We calculated the cohesive energies of 6 crystals that contain antimony. The method was RPA@HF, and the program was VASP. Before these calculations, all structures had been relaxed with HSE06. Unlike the other columns, the mean atomic mass is not computed. It is fixed by the composition.

| crystal | structure | cohesive energy (eV/atom) | mean atomic mass (u) |
|---|---|---|---|
| AlB2SbP2 | P3m1 | 3.959 | 39 |
| SbNO | I2_12_12_1 | 2.843 | 51 |
| AlB2SbAs2 | P3m1 | 3.652 | 53 |
| Ga2SbP | P-4m2 | 2.958 | 73 |
| ZnAlSbSe | R3m | 2.837 | 73 |
| GaSb | zinc blende | 2.697 | 96 |

The cohesive energy of AlB2SbP2 is the highest in this set, at 3.959 eV/atom. At the other end, GaSb has a cohesive energy of 2.697 eV/atom. In this table, the cohesive energy mostly falls as the mean atomic mass rises. A few crystals may depart from this. An example against the trend is AlB2SbAs2. Its mean atomic mass of 53 u exceeds the 51 u of SbNO. Its cohesive energy of 3.652 eV/atom is nonetheless higher than that of SbNO, which is 2.843 eV/atom. The 3 crystals that contain aluminium have a mean cohesive energy of 3.483 eV/atom. For the others, the mean is 2.833 eV/atom.